For 10 crystals of space group R3m, the elastic constant C44, lattice parameter a and band gap were calculated with PBE+D3(BJ) using SIESTA 5.4.2, and the results are collected in the following table.

```
crystal,C44 (GPa),a (Å),band gap (eV)
Mg2PCl,10.45,4.27,0.346
LuTlPI,10.74,4.06,1.593
Mg2BiCl,16.21,4.91,0.240
RbLuAsI,17.80,4.28,2.036
InBSbP,36.83,3.93,0.574
BiSbSe3,37.60,4.13,0.000
Al2AsP,38.01,3.95,1.381
InBAsP,40.34,3.77,0.208
MgSnN2,40.81,3.44,0.000
MgSiN2,45.96,3.08,1.477
```

Crystals with a higher elastic constant C44 tend to have a smaller lattice parameter a, although the relation is not strict. A case that does not fit is that of Mg2BiCl and Mg2PCl. The elastic constant C44 is 16.21 GPa for Mg2BiCl and 10.45 GPa for Mg2PCl, and the lattice parameter a is 4.91 Å and 4.27 Å, so the crystal with the higher elastic constant C44 here has the larger lattice parameter a. Another case that runs against the tendency involves RbLuAsI and LuTlPI. The elastic constant C44 is higher for RbLuAsI, at 17.80 GPa, than for LuTlPI, at 10.74 GPa, whereas the lattice parameter a is larger for RbLuAsI (4.28 Å) than for LuTlPI (4.06 Å). Of all the entries, Mg2PCl shows the lowest elastic constant C44 and MgSiN2 the highest, with values of 10.45 GPa and 45.96 GPa respectively. It is common for PBE+D3(BJ) to give band gaps smaller than those measured.